Calculated density of states near the Fermi level and maximum atomic spin moment for crystals that contain iron

This data set lists the density of states near the Fermi level and maximum atomic spin moment of 14 crystals that contain iron, all calculated with PW91 in FLEUR. The geometries were not relaxed with the method used for the values here, but with PBE.

| crystal | DOS within 0.2 eV of the Fermi level (states/eV per atom) | max. spin moment of an atom (μB) |
|---|---|---|
| Mn2Fe2N (Cmmm) | 1.085 | 2.2 |
| Zn4FeCu (P6/mmm) | 0.534 | 2.4 |
| Fe5Mo3 (Im-3m) | 1.122 | 2.4 |
| MnFeCo6 (P4/mmm) | 1.457 | 2.6 |
| Fe3Co5 (Pmm2) | 0.898 | 2.6 |
| Fe3Ni2 (Immm) | 0.865 | 2.7 |
| FeNi (P4/mmm) | 0.633 | 2.7 |
| MnFe4CoNi2 (P4/mmm) | 1.259 | 2.7 |
| Fe2Co4SiPb (R-3m) | 0.623 | 2.7 |
| Fe3Co2Ni (P-3m1) | 1.240 | 2.8 |
| Fe2PdPt (I4/mmm) | 0.669 | 3.0 |
| FePt2 (P-3m1) | 0.793 | 3.0 |
| FeCoNi3Pt3 (Pmm2) | 1.211 | 3.1 |
| MnFeNi6 (P4/mmm) | 0.732 | 3.3 |

In this table, the maximum atomic spin moment and the density of states near the Fermi level show no clear relation to each other. Among the crystals, 6 contain cobalt. Their mean density of states near the Fermi level is 1.115 states/eV per atom, compared with 0.804 states/eV per atom for the others. MnFeCo6 has the highest density of states near the Fermi level in this set, 1.457 states/eV per atom, while Zn4FeCu has the lowest, 0.534 states/eV per atom.